Calculated surface energy and mean nearest-neighbour distance of films that contain boron

Using SevenNet, the surface energy and mean nearest-neighbour distance of 18 films that contain boron were calculated with SevenNet-0. The results are set out in the table below.

```json
[
  {"crystal": "CoB(100)", "crystal structure": "Pnma", "film": "12.9 Å", "surface energy (J/m²)": 2.468, "mean nearest-neighbour distance (Å)": 1.952},
  {"crystal": "BN(11-20)", "crystal structure": "wurtzite", "film": "12.7 Å", "surface energy (J/m²)": 2.414, "mean nearest-neighbour distance (Å)": 1.527},
  {"crystal": "Mn2AlB2(100)", "crystal structure": "Cmmm", "film": "4.3 Å", "surface energy (J/m²)": 2.507, "mean nearest-neighbour distance (Å)": 2.014},
  {"crystal": "AlB2(11-20)", "crystal structure": "P6/mmm", "film": "7.5 Å", "surface energy (J/m²)": 1.491, "mean nearest-neighbour distance (Å)": 1.916},
  {"crystal": "MnB2(11-20)", "crystal structure": "P6/mmm", "film": "6.0 Å", "surface energy (J/m²)": 2.064, "mean nearest-neighbour distance (Å)": 1.874},
  {"crystal": "ReWB(110)", "crystal structure": "Fmmm", "film": "8.1 Å", "surface energy (J/m²)": 2.501, "mean nearest-neighbour distance (Å)": 2.189},
  {"crystal": "MoB2(11-20)", "crystal structure": "P6/mmm", "film": "10.6 Å", "surface energy (J/m²)": 1.111, "mean nearest-neighbour distance (Å)": 1.953},
  {"crystal": "AlB2SbP2(11-20)", "crystal structure": "P3m1", "film": "3.6 Å", "surface energy (J/m²)": 0.467, "mean nearest-neighbour distance (Å)": 2.009},
  {"crystal": "FeNiB(010)", "crystal structure": "Ima2", "film": "5.0 Å", "surface energy (J/m²)": 2.465, "mean nearest-neighbour distance (Å)": 1.974},
  {"crystal": "ScB2N3(100)", "crystal structure": "C2/m", "film": "10.6 Å", "surface energy (J/m²)": 0.460, "mean nearest-neighbour distance (Å)": 1.569},
  {"crystal": "VMnAlB2(010)", "crystal structure": "Amm2", "film": "7.3 Å", "surface energy (J/m²)": 2.608, "mean nearest-neighbour distance (Å)": 2.019},
  {"crystal": "GaBSb2(11-20)", "crystal structure": "R3m", "film": "8.0 Å", "surface energy (J/m²)": 0.243, "mean nearest-neighbour distance (Å)": 2.345},
  {"crystal": "Ta2BP(11-20)", "crystal structure": "R-3m", "film": "6.7 Å", "surface energy (J/m²)": 2.408, "mean nearest-neighbour distance (Å)": 2.295},
  {"crystal": "FeNiB2(010)", "crystal structure": "Pmn2_1", "film": "5.1 Å", "surface energy (J/m²)": 1.649, "mean nearest-neighbour distance (Å)": 1.936},
  {"crystal": "VFeB2(010)", "crystal structure": "Amm2", "film": "4.5 Å", "surface energy (J/m²)": 3.201, "mean nearest-neighbour distance (Å)": 1.964},
  {"crystal": "CrB4(110)", "crystal structure": "Immm", "film": "4.8 Å", "surface energy (J/m²)": 2.520, "mean nearest-neighbour distance (Å)": 1.763},
  {"crystal": "CrMoB2(110)", "crystal structure": "I4_1md", "film": "5.4 Å", "surface energy (J/m²)": 2.628, "mean nearest-neighbour distance (Å)": 2.005},
  {"crystal": "Co3NiB2(110)", "crystal structure": "Fmm2", "film": "3.6 Å", "surface energy (J/m²)": 2.104, "mean nearest-neighbour distance (Å)": 1.985}
]
```

- The surface energy ranges from 0.243 J/m² for GaBSb2(11-20) to 3.201 J/m² for VFeB2(010).
- Ordering the crystals by surface energy does not bring any evident order to their mean nearest-neighbour distance.
- BN(11-20) and Ta2BP(11-20) have nearly the same surface energy (2.414 J/m² and 2.408 J/m²), but clearly different mean nearest-neighbour distance (1.527 Å and 2.295 Å).